# Density and volume per atom across crystals that contain silver

For 9 crystals that contain silver, the density and volume per atom were calculated with LDA, using SIESTA. The results are collected in the table that follows. The column for mean atomic mass stands apart from the others, since it is obtained from the formula alone.

| crystal | structure | density (g/cm³) | volume per atom (Å³) | mean atomic mass (u) |
|---|---|---|---|---|
| Ag3Pd | Cu3Au type | 11.5 | 15.57 | 108 |
| NbAg | CsCl type | 9.8 | 17.01 | 100 |
| Ag4GeSe2S2 | P-42_1m | 6.5 | 20.69 | 81 |
| CsKInAgCl6 | F-43m | 3.9 | 26.06 | 61 |
| CdAg7 | Cmmm | 10.9 | 16.51 | 108 |
| Ag2F | CdI2 type | 9.4 | 13.82 | 78 |
| NaNbAg2Te4 | I-42m | 5.4 | 32.47 | 105 |
| Ag2S | Pn-3m | 5.6 | 24.68 | 83 |
| InAg5AuSn | I2_12_12_1 | 11.5 | 17.55 | 121 |

Of all the entries, NaNbAg2Te4 shows the largest volume per atom and Ag2F the smallest: 32.47 Å³ against 13.82 Å³. Crystals with a larger volume per atom tend, on the whole, to have a lower density.

One departure from the rule concerns InAg5AuSn and Ag2F. Although InAg5AuSn has the larger volume per atom (17.55 Å³, compared with 13.82 Å³), its density of 11.5 g/cm³ is higher than the 9.4 g/cm³ of Ag2F. The higher density of InAg5AuSn compared with Ag2F follows entirely from its heavier atoms, with a mean atomic mass of 121 u against 78 u. This outweighs the larger volume per atom of InAg5AuSn.